# Crystals that contain thallium: effective hole mass and density

We ran SCAN calculations in GPAW for 6 crystals that contain thallium. The table shows the resulting effective hole mass and density.

| crystal | structure | hole mass (mₑ) | density (g/cm³) |
|---|---|---|---|
| Tl2Te5 | I4/m | 0.3 | 6.97 |
| MgZrTlIr | F-43m | 0.5 | 11.95 |
| TlF | rock salt | 0.5 | 8.74 |
| Tl2SiF6 | Fm-3m | 1.2 | 6.04 |
| CsTlI2 | P-3m1 | 1.2 | 4.90 |
| CsTlBr2 | P-3m1 | 1.6 | 4.91 |

On the whole, the density is lower in crystals whose effective hole mass is larger. An example against the trend: MgZrTlIr has an effective hole mass of 0.5 mₑ, Tl2Te5 one of 0.3 mₑ. The density of MgZrTlIr is 11.95 g/cm³, which is higher than 6.97 g/cm³ for Tl2Te5. CsTlBr2 has the largest effective hole mass here (1.6 mₑ). Tl2Te5 has the smallest (0.3 mₑ).